## Results for point defects in crystals that contain indium: maximum shift of a host atom and outward shift of the neighbours

The table below lists the maximum shift of a host atom and outward shift of the neighbours of 12 point defects in crystals that contain indium. I calculated all values with PET-OMat-S+D3(BJ) in UPET.

| crystal | crystal structure | defect | max. shift of a host atom (Å) | mean outward shift of neighbours (Å) |
|---|---|---|---|---|
| In2BiSbTe6 | – | In vacancy (site 2 of 2), sheet, cell of 19 atoms | 2.52 | −0.44 |
| Cs2InAgCl6 | Fm-3m | Ag-on-Cs antisite, cell of 30 atoms | 0.30 | −0.01 |
| Al3Ga2InN6 | Cm | Al vacancy (site 2 of 3), cell of 35 atoms | 0.32 | 0.21 |
| GaInSbAs | Pmm2 | Sb-on-As antisite, cell of 32 atoms | 0.15 | 0.14 |
| YSc2InN4 | Pmmm | Sc vacancy, cell of 31 atoms | 0.20 | 0.18 |
| GaInAg2O4 | P2/m | In-on-Ga antisite, cell of 32 atoms | 0.16 | 0.14 |
| ScAl2In3N6 | Cm | In-on-Al antisite (site 2 of 2), cell of 36 atoms | 0.24 | 0.22 |
| Ga2In2TeSe3 | P3m1 | Se vacancy (site 1 of 3), cell of 31 atoms | 0.32 | −0.31 |
| MnIn2O4 | spinel | Mn vacancy, cell of 27 atoms | 0.25 | 0.17 |
| In2SbP | P3m1 | Sb-on-In antisite (next to 1 P and 3 Sb), cell of 36 atoms | 0.07 | 0.07 |
| AlInO3 | P6_3/mmc | In vacancy, cell of 29 atoms | 0.21 | 0.21 |
| GaIn3Se4 | P3m1 | In-on-Ga antisite (site 2 of 2), cell of 48 atoms | 0.15 | 0.15 |

Sorting the crystals by outward shift of the neighbours does not bring their maximum shift of a host atom into any recognisable order.